Films that contain zinc: minimum direct gap, electron affinity and ionisation energy

For 20 films that contain zinc, the table gives the minimum direct gap, electron affinity and ionisation energy. These are calculated values, obtained with PBE0@PBE in GPAW 26.7.0. Be aware that the structures were not relaxed with the same method. The relaxation was done earlier with PBE.

```
crystal             crystal structure    film  minimum direct gap (eV)  electron affinity (eV)  ionisation energy (eV)
SrZnPF(100)                    P4/nmm   8.1 Å                     2.73                    2.04                   4.771
LiZnP(110)               half-Heusler  10.2 Å                     2.79                    2.40                   5.039
Li2ZnCdP2(11-20)                  R3m   8.4 Å                     2.46                    2.55                   5.006
ZnTe(10-10)                  wurtzite   3.8 Å                     3.66                    2.70                   6.365
Li3Zn2SbO6(010)                  C2/m   4.6 Å                     4.53                    2.74                   7.253
MgZnSe2(11-20)                   P3m1   6.2 Å                     4.10                    2.94                   7.037
MgZnSeS(11-20)                   P3m1  10.1 Å                     4.15                    2.99                   7.134
MgZn3Se2S2(11-20)                P3m1  10.0 Å                     3.88                    3.08                   6.959
CdZnS2(11-20)                     R3m   4.0 Å                     4.15                    3.09                   7.239
ZnCdTe2(11-20)                    R3m   6.8 Å                     2.99                    3.14                   6.130
ZnBe3O4(010)                     Amm2   6.8 Å                     2.85                    3.28                   6.124
ZnCdSeS(11-20)                   P3m1   6.2 Å                     3.68                    3.39                   7.066
ZnS(10-10)                     P6_3mc   4.4 Å                     2.51                    3.59                   6.101
ZnCd3Te2Se2(11-20)               P3m1  11.1 Å                     2.58                    3.64                   6.227
ZnSiN2(11-20)                     R3m   7.7 Å                     3.21                    3.68                   6.891
MgZnF4(100)                      Cmmm  16.8 Å                     7.49                    3.78                  11.173
Zn2CdSe3(010)                    Imm2  12.5 Å                     2.88                    3.87                   6.749
ZnSnO3(0001)                      R-3   9.5 Å                     4.41                    4.29                   8.703
ZnO(10-10)                   wurtzite  11.4 Å                     3.21                    4.55                   7.768
Zn2CdO3(010)                     Imm2  20.4 Å                     2.29                    5.50                   7.786
```

The largest minimum direct gap in the table belongs to MgZnF4(100), at 7.49 eV. At the other end, Zn2CdO3(010) has the smallest minimum direct gap, at 2.29 eV. There is a general tendency for a larger minimum direct gap to go with a higher ionisation energy. Do not expect it to hold for every pair.

A case that breaks the pattern is ZnTe(10-10). Its minimum direct gap of 3.66 eV is larger than the 2.29 eV of Zn2CdO3(010), and yet its ionisation energy, at 6.365 eV, is lower than the 7.786 eV of Zn2CdO3(010). If you separate out the 4 crystals that contain magnesium, their mean minimum direct gap comes to 4.91 eV. The remaining crystals have a mean of 3.18 eV.